# Computed surface energy and band gap for a set of films with (11-20) faces

Each of the 15 films with (11-20) faces in this table has its surface energy and band gap from an LDA calculation run in Quantum ESPRESSO 7.5.

| crystal | crystal structure | film | surface energy (J/m²) | band gap (eV) |
|---|---|---|---|---|
| Cd2TeSe(11-20) | P3m1 | 11.0 Å | 0.32 | 1.180 |
| Zn5TeSe4(11-20) | R3m | 4.0 Å | 0.40 | 2.339 |
| RbLaF4(11-20) | R-3m | 8.3 Å | 0.50 | 5.945 |
| Pb2TeSe(11-20) | R-3m | 6.6 Å | 0.62 | 0.000 |
| BaSi2(11-20) | P6/mmm | 6.1 Å | 0.69 | 0.000 |
| AlIn4As2P3(11-20) | R3m | 6.2 Å | 0.77 | 0.439 |
| AlGaInAs3(11-20) | P3m1 | 6.1 Å | 0.78 | 0.254 |
| CoNiSi4(11-20) | R-3m | 3.7 Å | 1.85 | 0.000 |
| MoP(11-20) | WC type | 8.0 Å | 2.91 | 0.000 |
| HfTiN2(11-20) | P-6m2 | 6.0 Å | 3.12 | 0.000 |
| HfMoCN(11-20) | P3m1 | 8.8 Å | 3.14 | 0.000 |
| CoIr(11-20) | R-3m | 6.5 Å | 3.27 | 0.000 |
| NbW2CN2(11-20) | P-6m2 | 4.3 Å | 3.62 | 0.000 |
| TaNbC2(11-20) | R-3m | 6.3 Å | 3.74 | 0.000 |
| Hf3TiC4(11-20) | R-3m | 8.0 Å | 4.01 | 0.000 |

In most rows, band gap and surface energy pull in opposite directions: a larger band gap usually comes with a lower surface energy. AlGaInAs3(11-20) and Pb2TeSe(11-20) do not fit the pattern. The band gap of AlGaInAs3(11-20), 0.254 eV, is larger than that of Pb2TeSe(11-20), 0.000 eV, but its surface energy is higher: 0.78 J/m² versus 0.62 J/m². Cd2TeSe(11-20) has the lowest surface energy in the set, 0.32 J/m², while that of Hf3TiC4(11-20) is the highest, at 4.01 J/m². A mean surface energy of 3.63 J/m² for the 4 crystals that contain carbon stands against 1.38 J/m² for all the others.